### Density, Young's modulus, formation energy and lattice parameter a for crystals of space group Imma

Calculated values of density, Young's modulus, formation energy and lattice parameter a are reported here for 8 crystals of space group Imma. They were obtained with the unnamed plane-wave code at the r2SCAN level.

| crystal | density (g/cm³) | Young's modulus (GPa) | formation energy (eV/atom) | a (Å) |
|---|---|---|---|---|
| Ca3GeS | 2.6 | 47.3 | -1.2737 | 7.2876 |
| SnSeS | 5.0 | 65.4 | -0.4636 | 7.4723 |
| GaInCdO4 | 6.8 | 145.4 | -1.7616 | 6.1645 |
| ZnAlInO4 | 5.8 | 215.9 | -2.2548 | 5.9033 |
| ScZnAlO4 | 4.5 | 233.2 | -2.9933 | 5.8388 |
| La2ZrHfO7 | 7.0 | 234.1 | -3.8269 | 7.6295 |
| ZnAlGaO4 | 5.4 | 253.5 | -2.4472 | 5.7602 |
| YAlO3 | 5.4 | 274.8 | -3.6227 | 5.2030 |

- The values of Young's modulus span the interval between 47.3 GPa, for Ca3GeS, and 274.8 GPa, for YAlO3.
- Crystals with a higher formation energy generally have a lower Young's modulus, although the trend is not without exceptions.
- SnSeS and Ca3GeS provide a counterexample. The formation energy of SnSeS is higher (-0.4636 eV/atom against -1.2737 eV/atom), but the Young's modulus of SnSeS is higher (65.4 GPa against 47.3 GPa).
- Averaged over the 4 crystals that contain aluminium, the Young's modulus is 244.3 GPa. For the other crystals the average is 123.0 GPa.